The table lists ionisation energy, electron affinity and band gap for 9 films with (100) faces that contain arsenic, calculated with HSE06 in VASP 6.6.1. All structures were first relaxed with PBEsol and then used as input.

| crystal | crystal structure | film | ionisation energy (eV) | electron affinity (eV) | band gap (eV) |
|---|---|---|---|---|---|
| LiBeAs(100) | P4/nmm | 3.7 Å | 4.3 | 2.2 | 2.1 |
| Ga3SbAs2(100) | I-4m2 | 4.1 Å | 5.2 | 3.5 | 1.7 |
| AlGa2SbAs2(100) | Imm2 | 8.3 Å | 5.2 | 3.8 | 1.4 |
| Al2GaAs3(100) | I-4m2 | 8.0 Å | 5.7 | 3.9 | 1.8 |
| Ga5Sb3As2(100) | – | 8 Å, As at the surface | 5.1 | 3.7 | 1.4 |
| Al4GaAs5(100) | I-4 | 18.0 Å | 5.4 | 4.1 | 1.2 |
| BaZnAsF(100) | P4/nmm | 8.4 Å | 4.0 | 2.2 | 1.8 |
| AlInBAs3(100) | Imm2 | 3.8 Å | 4.8 | 3.6 | 1.3 |
| Ga3In3SbAs5(100) | – | 12 Å, Sb at the surface | 5.3 | 3.6 | 1.7 |

Ionisation energy and electron affinity tend to move together here. Crystals with a higher ionisation energy mostly show a larger electron affinity. The tendency does not hold for Ga3SbAs2(100) compared with Ga5Sb3As2(100). With ionisation energy values of 5.2 eV and 5.1 eV, their electron affinities are 3.5 eV and 3.7 eV, so the electron affinity of Ga3SbAs2(100) is smaller. The 6 crystals that contain gallium have a mean electron affinity of 3.8 eV. For the others the mean is 2.7 eV.